For 15 crystals of two elements, the formation energy, volume per atom and Fermi velocity were computed at the LDA level with GPAW 26.7.0. The results are collected in the table.

```
crystal    structure  formation energy (eV/atom)  volume per atom (Å³)  mean Fermi velocity (×10⁵ m/s)
CoCu       NiAs type                        0.15                 10.51                           3.105
HfN          WC type                       -1.74                 11.45                           3.531
MoN      zinc blende                       -0.42                 11.86                           3.976
VRh3      Cu3Au type                       -0.39                 13.01                           4.911
CuMo         WC type                        0.34                 13.28                           5.801
CuS        rock salt                       -0.24                 13.53                           8.122
ZnPt3     Cu3Au type                       -0.32                 14.18                           4.576
CuW3      Cu3Au type                        0.28                 14.28                           6.508
LiAg3           Cmmm                       -0.13                 15.49                          10.473
NbW             Cmmm                       -0.06                 16.03                           8.210
CuS      zinc blende                       -0.31                 16.40                           5.329
Na2H       CdI2 type                       -0.12                 19.26                           7.627
LiPb       CsCl type                       -0.33                 20.81                          14.451
LiBi       CsCl type                       -0.41                 22.00                          14.397
TlPb            R-3m                       -0.01                 27.88                          11.716
```

The largest volume per atom in the table is found for TlPb (27.88 Å³), the smallest for CoCu (10.51 Å³). Where the Fermi velocity is higher, the volume per atom is, as a rule, larger too. This tendency is not followed by CuS (rock salt) and CuS (zinc blende). Although CuS (rock salt) has the higher Fermi velocity (8.122 ×10⁵ m/s against 5.329 ×10⁵ m/s), its volume per atom is smaller (13.53 Å³ against 16.40 Å³). Also inconsistent with the tendency are the values for LiAg3 and Na2H. The volume per atom of LiAg3 is smaller (15.49 Å³ against 19.26 Å³), even though LiAg3 has the higher Fermi velocity (10.473 ×10⁵ m/s against 7.627 ×10⁵ m/s). For the 3 crystals that contain lithium, the volume per atom averages 19.43 Å³, whereas the remaining crystals average 15.14 Å³.